Listed here are 15 films with (10-10) faces together with their work function, mean nearest-neighbour distance and density of states near the Fermi level. The values were computed with PBE in SIESTA.

```json
[
  {"crystal": "LiAuSn(10-10)", "crystal structure": "P6_3/mmc", "film": "8.2 Å", "work function (eV)": 4.408, "mean nearest-neighbour distance (Å)": 2.8377, "DOS within 0.2 eV of the Fermi level (states/eV per atom)": 0.31},
  {"crystal": "ZnAl2(10-10)", "crystal structure": "CdI2 type", "film": "14.5 Å", "work function (eV)": 4.000, "mean nearest-neighbour distance (Å)": 2.7288, "DOS within 0.2 eV of the Fermi level (states/eV per atom)": 0.34},
  {"crystal": "Hf2TiCN2(10-10)", "crystal structure": "P-3m1", "film": "11.0 Å", "work function (eV)": 3.305, "mean nearest-neighbour distance (Å)": 2.1220, "DOS within 0.2 eV of the Fermi level (states/eV per atom)": 0.36},
  {"crystal": "TaN(10-10)", "crystal structure": "–", "film": "8 Å, Ta at the surface", "work function (eV)": 3.941, "mean nearest-neighbour distance (Å)": 2.0870, "DOS within 0.2 eV of the Fermi level (states/eV per atom)": 0.40},
  {"crystal": "LiTiS2(10-10)", "crystal structure": "P-3m1", "film": "11.7 Å", "work function (eV)": 4.427, "mean nearest-neighbour distance (Å)": 2.4309, "DOS within 0.2 eV of the Fermi level (states/eV per atom)": 0.40},
  {"crystal": "InCuAuSn(10-10)", "crystal structure": "–", "film": "7 Å, In at the surface", "work function (eV)": 3.649, "mean nearest-neighbour distance (Å)": 2.6637, "DOS within 0.2 eV of the Fermi level (states/eV per atom)": 0.46},
  {"crystal": "Ta3Nb2N5(10-10)", "crystal structure": "–", "film": "8 Å, Nb at the surface", "work function (eV)": 3.614, "mean nearest-neighbour distance (Å)": 2.0861, "DOS within 0.2 eV of the Fermi level (states/eV per atom)": 0.46},
  {"crystal": "LiTa6Ga2C3(10-10)", "crystal structure": "–", "film": "8 Å, Li at the surface", "work function (eV)": 2.923, "mean nearest-neighbour distance (Å)": 2.2846, "DOS within 0.2 eV of the Fermi level (states/eV per atom)": 0.53},
  {"crystal": "MgTa6Ga2C3(10-10)", "crystal structure": "–", "film": "8 Å, Mg at the surface", "work function (eV)": 3.463, "mean nearest-neighbour distance (Å)": 2.3217, "DOS within 0.2 eV of the Fermi level (states/eV per atom)": 0.57},
  {"crystal": "IrTe2(10-10)", "crystal structure": "CdI2 type", "film": "10.2 Å", "work function (eV)": 4.663, "mean nearest-neighbour distance (Å)": 2.6378, "DOS within 0.2 eV of the Fermi level (states/eV per atom)": 0.58},
  {"crystal": "CuPt(10-10)", "crystal structure": "R-3m", "film": "3.9 Å", "work function (eV)": 5.280, "mean nearest-neighbour distance (Å)": 2.5669, "DOS within 0.2 eV of the Fermi level (states/eV per atom)": 0.81},
  {"crystal": "AuS(10-10)", "crystal structure": "–", "film": "10 Å, S at the surface", "work function (eV)": 5.859, "mean nearest-neighbour distance (Å)": 2.4090, "DOS within 0.2 eV of the Fermi level (states/eV per atom)": 0.82},
  {"crystal": "BaCaMg4(10-10)", "crystal structure": "–", "film": "11 Å, Ba at the surface", "work function (eV)": 1.246, "mean nearest-neighbour distance (Å)": 3.2174, "DOS within 0.2 eV of the Fermi level (states/eV per atom)": 0.86},
  {"crystal": "ZrHf(10-10)", "crystal structure": "R-3m", "film": "5.4 Å", "work function (eV)": 3.265, "mean nearest-neighbour distance (Å)": 2.9751, "DOS within 0.2 eV of the Fermi level (states/eV per atom)": 1.39},
  {"crystal": "NiRu(10-10)", "crystal structure": "R-3m", "film": "5.3 Å", "work function (eV)": 4.378, "mean nearest-neighbour distance (Å)": 2.4989, "DOS within 0.2 eV of the Fermi level (states/eV per atom)": 2.01}
]
```

Of all entries, AuS(10-10) has the largest work function (5.859 eV) and BaCaMg4(10-10) the smallest (1.246 eV). No clear connection between the work function and the density of states near the Fermi level is apparent in these data. A nearly equal work function (4.408 eV for LiAuSn(10-10), 4.378 eV for NiRu(10-10)) does not bring an equal density of states near the Fermi level here: the values are 0.31 states/eV per atom and 2.01 states/eV per atom.